Maximum zone-centre phonon frequency without LO shift and minimum optical phonon frequency of crystals that contain selenium

This section looks at 13 crystals that contain selenium. For each of them, the maximum zone-centre phonon frequency without LO shift and minimum optical phonon frequency were calculated with PET-OMat-S, using UPET.

\begin{tabular}{lrr}
\hline
crystal & max. phonon at Γ, no LO shift (cm⁻¹) & min. optical phonon at Γ (cm⁻¹) \\
\hline
Nb2SeS (P-6m2) & 303.55 & 141.7 \\
Zr2FeRuSe2 (R3m) & 256.31 & 117.4 \\
Ti2Pt2SeS7 (Cm) & 406.53 & 79.9 \\
Fe3Ni3Se4 (Cm) & 254.31 & 66.2 \\
ZnCu2SnSe3S (Cm) & 288.17 & 58.5 \\
V2MnCuSe7 (C2) & 296.45 & 31.6 \\
Ge2PbTe2Se (Cm) & 169.04 & 30.7 \\
GaCuHg2Se4 (I-4) & 221.81 & 30.4 \\
Al3AsSe3 (R3m) & 271.66 & 25.7 \\
Zn5HgTe4Se2 (P3m1) & 213.25 & 20.5 \\
MgHg2Te2Se (Imm2) & 249.53 & 19.3 \\
BiSbSe4 (Cmcm) & 250.98 & -41.6 \\
CdPb3Te3Se (Pmmm) & 120.16 & -44.7 \\
\hline
\end{tabular}

When the crystals are compared, those with a higher maximum zone-centre phonon frequency without LO shift usually also show a higher minimum optical phonon frequency, though there may be exceptions. BiSbSe4 and Ge2PbTe2Se go against this tendency. BiSbSe4 has the higher maximum zone-centre phonon frequency without LO shift of the two (250.98 cm⁻¹ against 169.04 cm⁻¹), but its minimum optical phonon frequency (−41.6 cm⁻¹) is lower than that of Ge2PbTe2Se (30.7 cm⁻¹). The minimum optical phonon frequency ranges from −44.7 cm⁻¹ for CdPb3Te3Se up to 141.7 cm⁻¹ for Nb2SeS. Although the maximum zone-centre phonon frequency without LO shift of Fe3Ni3Se4 (254.31 cm⁻¹) is almost equal to that of BiSbSe4 (250.98 cm⁻¹), the minimum optical phonon frequency differs clearly: 66.2 cm⁻¹ against −41.6 cm⁻¹. A negative entry in the phonon table should be read as an imaginary frequency. Its presence tells us that this form of the structure is not stable.